Calculated maximum atomic spin moment and gap between filled and empty levels of point defects in crystals that contain germanium

So far I have finished 7 point defects in crystals that contain germanium. The table shows their maximum atomic spin moment and gap between filled and empty levels, all calculated with revTPSS in VASP. All structures were relaxed beforehand with PBE, and I kept them fixed for the calculations reported here.

| crystal | crystal structure | defect | max. spin moment of an atom (μB) | gap between filled and empty levels (eV) |
|---|---|---|---|---|
| SiGeO4 | C2 | N-doped, cell of 36 atoms | 0.60 | 1.6 |
| Mg2SiGeN4 | Pc | C-doped, cell of 32 atoms | 0.33 | 0.7 |
| Hf2GeO6 | C222 | 16.7% N | 0.54 | 0.5 |
| Zr3Ge3N8 | R3 | N vacancy (next to 1 Ge and 2 Zr), cell of 27 atoms | 0.22 | 0.1 |
| Si5GeN8 | I-4 | B-doped, cell of 28 atoms | 0.07 | 0.0 |
| Si13Ge3 | Cm | Si vacancy (site 2 of 13), cell of 31 atoms | 0.01 | 0.0 |
| Mg2SiGeO6 | Cm | Mg vacancy (6-fold site), cell of 29 atoms | 0.46 | 0.0 |

On the whole, a larger gap between filled and empty levels is mostly found in the crystals whose maximum atomic spin moment is larger. The trend fails for the Mg vacancy in Mg2SiGeO6 and the N vacancy in Zr3Ge3N8. The Mg vacancy in Mg2SiGeO6 leads in maximum atomic spin moment, 0.46 μB to 0.22 μB, and yet its gap between filled and empty levels of 0.0 eV is smaller than the 0.1 eV of the N vacancy in Zr3Ge3N8. The maximum atomic spin moment ranges from 0.01 μB for the Si vacancy in Si13Ge3 to 0.60 μB for N-doped SiGeO4.